The table below lists electron affinity and band gap for 10 films that contain aluminium. All values were calculated at the LDA level with CP2K. The crystal structures had been relaxed with PBE before these calculations.

```
crystal,crystal structure,film,electron affinity (eV),band gap (eV)
Al2O3(0001),R-3c,4.4 Å,2.4,3.441
AlBN2(11-20),P3m1,8.6 Å,2.6,2.771
GaAlN2(100),Pmn2_1,9.5 Å,3.9,2.302
Al2Ga3P5(100),I-4m2,3.9 Å,4.0,1.973
GaAlAs2(100),C2,20.3 Å,4.2,0.958
AlTlAsP(010),Pm,10.4 Å,4.5,0.807
Al2AsP(100),P-4m2,17.9 Å,4.6,0.968
AlGa2P3(010),Imm2,17.5 Å,4.6,1.020
Al2GaAs2N(100),Imm2,5.7 Å,4.7,0.597
AlGaS3(001),C2/m,13.8 Å,5.3,1.238
```

Crystals with a larger band gap tend to have a smaller electron affinity, though not in every case. The tendency does not hold for AlGaS3(001) compared with AlTlAsP(010). With a larger band gap (1.238 eV, against 0.807 eV for AlTlAsP(010)), AlGaS3(001) has a larger electron affinity, 5.3 eV against 4.5 eV. For the 4 crystals in the table that contain arsenic, the band gap averages 0.833 eV. The remaining crystals average 2.124 eV.